Density and volume per atom for a set of crystals with the Heusler structure

The table below lists the density and volume per atom of 10 crystals with the Heusler structure, as calculated with WC in SIESTA 5.4.2. The mean atomic mass in the table is not a result of the calculations. It follows directly from the chemical formula.

```
crystal  density (g/cm³)  mean atomic mass (u)  volume per atom (Å³)
Mg2PdPt              9.3                    88                 15.64
LiGa2Pd              7.3                    63                 14.35
LaInCu2              8.2                    95                 19.29
Al2NiRu              7.0                    53                 12.60
LiAl2Pd              4.9                    42                 14.06
V2RuMo               9.1                    75                 13.65
AlNi2W              10.8                    82                 12.64
LiHg2Bi             11.0                   154                 23.27
AlNi2Mo              7.9                    60                 12.59
LiIn2Pd              8.0                    86                 17.70
```

In most cases, the crystals whose mean atomic mass is higher are also those whose volume per atom is larger. One exception is AlNi2W. Its mean atomic mass of 82 u exceeds the 63 u of LiGa2Pd, while its volume per atom, at 12.64 Å³, is smaller than that of LiGa2Pd, at 14.35 Å³. A further exception should be recorded. Of AlNi2Mo and LiAl2Pd, it is AlNi2Mo that has the higher mean atomic mass (60 u, compared with 42 u for LiAl2Pd). Nevertheless, its volume per atom is smaller, with 12.59 Å³ for AlNi2Mo and 14.06 Å³ for LiAl2Pd. Averaged over the 4 crystals that contain aluminium, the volume per atom is 12.97 Å³. For the remaining crystals the mean is 17.32 Å³.